**Computed band gap and volume per atom: crystals that contain sodium**

The table lists band gap and volume per atom for 7 crystals that contain sodium, calculated with WC in Quantum ESPRESSO.

| crystal | structure | band gap (eV) | volume per atom (Å³) |
|---|---|---|---|
| Na2Te | P6_3/mmc | 0.966 | 27.6 |
| NaRePb2O6 | Fm-3m | 1.469 | 13.3 |
| Na2S | P6_3/mmc | 1.666 | 20.3 |
| NaIn2 | P6/mmm | 0.000 | 25.9 |
| NaAlSi | P4/nmm | 0.000 | 20.7 |
| NaLaZr2O6 | P4/mmm | 3.110 | 13.8 |
| Na2Se | P6_3/mmc | 1.073 | 22.8 |

Broadly, a crystal with a larger band gap has a smaller volume per atom. This does not hold for Na2Te and NaAlSi. Although Na2Te has the larger band gap (0.966 eV against 0.000 eV), its volume per atom of 27.6 Å³ is larger than the 20.7 Å³ of NaAlSi. The series Na2S 1.666 eV, Na2Se 1.073 eV, Na2Te 0.966 eV shows a band gap that falls at every step down the group.